Calculated bulk modulus and volume per atom for crystals of three elements

Each of the 10 crystals of three elements in the table was calculated with PBEsol in VASP 6.6.1, and the columns give the bulk modulus and volume per atom that came out.

<table>
<tr><th>crystal</th><th>bulk modulus (GPa)</th><th>volume per atom (Å³)</th></tr>
<tr><td>K3SbTe4 (I-43m)</td><td>13.2</td><td>37.1</td></tr>
<tr><td>K3LiBr4 (Pm-3m)</td><td>17.1</td><td>32.3</td></tr>
<tr><td>Cu2HgI4 (P-42m)</td><td>23.0</td><td>32.1</td></tr>
<tr><td>Hg3PbSe4 (P-43m)</td><td>45.6</td><td>31.3</td></tr>
<tr><td>AlIn2Sb3 (P3m1)</td><td>46.2</td><td>32.8</td></tr>
<tr><td>YAuO2 (R-3m)</td><td>125.9</td><td>16.2</td></tr>
<tr><td>Al3Ni2Ru (Cmmm)</td><td>187.9</td><td>12.3</td></tr>
<tr><td>Nb2AsP (Imm2)</td><td>190.6</td><td>16.3</td></tr>
<tr><td>TiCo6Mo (P-6m2)</td><td>268.6</td><td>11.0</td></tr>
<tr><td>Nb3MoN4 (Pm-3m)</td><td>341.9</td><td>10.3</td></tr>
</table>

A lower bulk modulus is usually found in the crystals with a larger volume per atom, although not in every case. An example that breaks the trend is AlIn2Sb3, which has a larger volume per atom than Cu2HgI4 (32.8 Å³ and 32.1 Å³) but a bulk modulus that is higher (46.2 GPa and 23.0 GPa). In the bulk modulus column the two ends are Nb3MoN4 and K3SbTe4: Nb3MoN4 has the highest bulk modulus with 341.9 GPa, and K3SbTe4 the lowest bulk modulus with 13.2 GPa.